# Maximum shift of a host atom, defect formation energy and outward shift of the neighbours of point defects in crystals that contain silicon

The table lists maximum shift of a host atom, defect formation energy and outward shift of the neighbours for 13 point defects in crystals that contain silicon. All values were calculated with PBE in VASP 6.6.1.

```
crystal     crystal structure                                                                                defect  max. shift of a host atom (Å)  defect formation energy (eV)  mean outward shift of neighbours (Å)
TaSiC2                   P3m1  Si vacancy (site 2 of 2), +1.5% biaxial strain in the (0001) plane, cell of 31 atoms                          0.459                          5.12                                 0.335
Cu2HgSiTe4              I-42m                                                          Hg vacancy, cell of 31 atoms                          0.252                          0.84                                -0.239
TiTaSi2                  Cmmm                                                          Si vacancy, cell of 31 atoms                          0.195                          1.96                                -0.049
SiC                     I-4m2                   Si vacancy, +1% biaxial strain in the (001) plane, cell of 31 atoms                          0.194                          7.59                                 0.194
ZrTi3Si3Ge                 Pm                                            Si vacancy (site 2 of 3), cell of 31 atoms                          0.142                          2.64                                -0.017
Ta3NbSiC3                Immm                                   C vacancy (next to 2 Nb and 4 Ta), cell of 31 atoms                          0.121                          0.51                                 0.039
CoCu2SiS4               I-42m                                                   Si-on-Cu antisite, cell of 32 atoms                          0.115                          1.47                                -0.059
ZnCo3Si5                 P3m1                                                   Si-on-Zn antisite, cell of 36 atoms                          0.114                         -1.03                                -0.044
ZnSiN2                    R3m                                                          Zn vacancy, cell of 27 atoms                          0.105                          3.29                                -0.024
TiNiSi4                  R-3m                                    Ni-on-Si antisite (10-fold site), cell of 24 atoms                          0.105                         -0.34                                -0.024
HfPdSi                   Pnma                                                   Pd-on-Hf antisite, cell of 24 atoms                          0.080                          1.93                                -0.018
WMoSi4                   Pmmn                                                          Mo vacancy, cell of 23 atoms                          0.068                          3.73                                -0.050
CrSiTe3                     –                                            Si-on-Cr antisite, sheet, cell of 30 atoms                          0.058                          0.95                                 0.053
```

The defect formation energy does not follow the maximum shift of a host atom in any clear way. No crystal in the table exceeds the Si vacancy in TaSiC2 in maximum shift of a host atom, at 0.459 Å. None falls below the Si-on-Cr antisite in CrSiTe3, at 0.058 Å. The Si vacancy in TiTaSi2 and the Si vacancy in SiC match in maximum shift of a host atom (0.195 Å, 0.194 Å) but not in defect formation energy (1.96 eV, 7.59 eV). Averaged over the 3 crystals that contain tantalum, the maximum shift of a host atom is 0.258 Å. Over all other crystals it is 0.123 Å.

Neutral defects only. Each energy assumes atoms are exchanged with the pure elements.